Using UPET 0.3.1 at the PET-OMat-S level, we computed the volume per atom and transverse speed of sound of 9 crystals of space group I4mm. The table collects these results. The column with the mean atomic mass comes straight from the formula, not from the calculations.

| crystal | mean atomic mass (u) | volume per atom (Å³) | transverse speed of sound (km/s) |
|---|---|---|---|
| Ti2VCN2 | 31 | 9.51 | 5.6 |
| Ta4SeS3N4 | 80 | 13.24 | 2.9 |
| MnAlMo | 59 | 13.57 | 3.8 |
| HfTaNbC3 | 81 | 11.69 | 3.9 |
| TiTaVC3 | 53 | 10.23 | 4.7 |
| Ni6SbSe2 | 70 | 14.17 | 2.2 |
| CdRhGe3 | 87 | 19.21 | 1.4 |
| InFeMo | 89 | 15.99 | 2.5 |
| HfTaWC3 | 97 | 11.35 | 3.5 |

No crystal in the table exceeds Ti2VCN2 in transverse speed of sound (5.6 km/s), and none falls below CdRhGe3 (1.4 km/s). In most cases, the crystal with the larger volume per atom has the lower transverse speed of sound.

Compare MnAlMo with Ta4SeS3N4. Although MnAlMo has the larger volume per atom of the two (13.57 Å³ against 13.24 Å³), its transverse speed of sound of 3.8 km/s is higher than the 2.9 km/s of Ta4SeS3N4. Averaged over the 4 crystals that contain carbon, the transverse speed of sound is 4.4 km/s. For the remaining crystals the average is 2.6 km/s. Calculations of this kind do not tell us whether all of these crystals can be made, and some of them exist only on paper.